# Calculated density of states near the Fermi level, maximum atomic spin moment and surface energy for films that contain nickel

Each row is one of 9 films that contain nickel. The columns hold the density of states near the Fermi level, maximum atomic spin moment and surface energy. We calculated them in VASP 6.6.1 with LDA.

```
crystal        crystal structure    film  DOS within 0.2 eV of the Fermi level (states/eV per atom)  max. spin moment of an atom (μB)  surface energy (J/m²)
MnZn2Ni(110)              P4/mmm   5.6 Å                                                      0.621                             3.078                    2.0
MnNi2Sb(110)             Heusler   4.2 Å                                                      0.847                             3.504                    1.4
Fe3NiB2(110)                Fmm2   5.3 Å                                                      0.860                             2.332                    3.2
MnNiP(010)                  Pnma   3.4 Å                                                      0.951                             2.680                    2.4
FeNi2Pt(110)                Pmmm   8.3 Å                                                      1.214                             2.817                    2.2
In2CoNi(110)              P4/mmm   4.3 Å                                                      1.220                             0.804                    1.3
CoNi2Pd3(100)               C2/m  19.2 Å                                                      1.355                             1.884                    1.8
NiPd(10-10)                 R-3m   4.6 Å                                                      1.773                             0.879                    2.2
Ni5Pd2(100)                 C2/m   4.2 Å                                                      1.883                             0.753                    2.5
```

The largest maximum atomic spin moment belongs to MnNi2Sb(110) (3.504 μB). The smallest maximum atomic spin moment belongs to Ni5Pd2(100) (0.753 μB). Crystals with a higher density of states near the Fermi level tend to have a smaller maximum atomic spin moment. Compare FeNi2Pt(110) with Fe3NiB2(110). The density of states near the Fermi level is 1.214 states/eV per atom for FeNi2Pt(110) and 0.860 states/eV per atom for Fe3NiB2(110). By the tendency, you would expect the opposite of what we find: the maximum atomic spin moment of FeNi2Pt(110) is larger, 2.817 μB against 2.332 μB.